**Crystals that contain zirconium: volume per atom and formation energy**

The table below covers 12 crystals that contain zirconium. For each one it gives the volume per atom and formation energy as I computed them with PBE in GPAW.

| crystal | structure | volume per atom (Å³) | formation energy (eV/atom) |
|---|---|---|---|
| Zr2TiTaSi4 | Pm | 16.412 | −0.768 |
| Sr2ZrSnO6 | P4/mmm | 14.126 | −2.725 |
| ZrNiRuSi2 | I-4m2 | 14.719 | −0.777 |
| Sr2ZrTiO6 | P4mm | 13.525 | −3.189 |
| Sr2ZrPbO6 | P4/mmm | 14.951 | −2.429 |
| Sr2ZrHfO6 | P4/mmm | 14.403 | −3.276 |
| ZrMoSi | Fmmm | 16.536 | −0.521 |
| ZrTaGe2 | R-3m | 19.260 | −0.346 |
| ZrMoSi4 | Cmme | 15.136 | −0.397 |
| ZrSi2N4 | I-42d | 10.728 | −1.053 |
| ZrVC | R3m | 13.960 | −0.469 |
| BaZrSi2Ge2 | Imm2 | 22.688 | −0.308 |

Of all the entries, BaZrSi2Ge2 comes out with the highest formation energy (−0.308 eV/atom), while the lowest formation energy belongs to Sr2ZrHfO6 (−3.276 eV/atom). As a rough trend, the entries with a higher formation energy also have a larger volume per atom. I'd point to ZrSi2N4 and Sr2ZrHfO6 as one exception. The formation energy is −1.053 eV/atom for ZrSi2N4 and −3.276 eV/atom for Sr2ZrHfO6, while the volume per atom is 10.728 Å³ for ZrSi2N4 and 14.403 Å³ for Sr2ZrHfO6, so the volume per atom of ZrSi2N4 is smaller despite its higher formation energy. Taking only the 4 crystals that contain oxygen, the average formation energy is −2.905 eV/atom. The remaining crystals average −0.580 eV/atom.